Computed band gap, mean nearest-neighbour distance and energy above the bulk of sheets that contain selenium

The table below lists band gap, mean nearest-neighbour distance and energy above the bulk for 6 sheets that contain selenium, all calculated with r2SCAN+D3(BJ) in VASP.

```
crystal              form  band gap (eV)  mean nearest-neighbour distance (Å)  energy above the bulk (J/m²)
W3Se2S4          2 layers          1.271                                 2.43                           0.5
ScSbTe2Se    single layer          1.214                                 2.85                           0.4
ZrPtSn2Se8   single layer          0.633                                 2.60                           0.3
GaSb3Te2Se4  single layer          0.431                                 2.73                           0.3
Sn2TeSe2S    single layer          0.267                                 2.68                           0.3
NbSbSe4          2 layers          0.000                                 2.59                           0.3
```

Sorting by energy above the bulk mostly sorts by band gap as well: crystals with a higher energy above the bulk generally show a larger band gap. The largest band gap in the table belongs to W3Se2S4, at 1.271 eV, and the smallest to NbSbSe4, at 0.000 eV.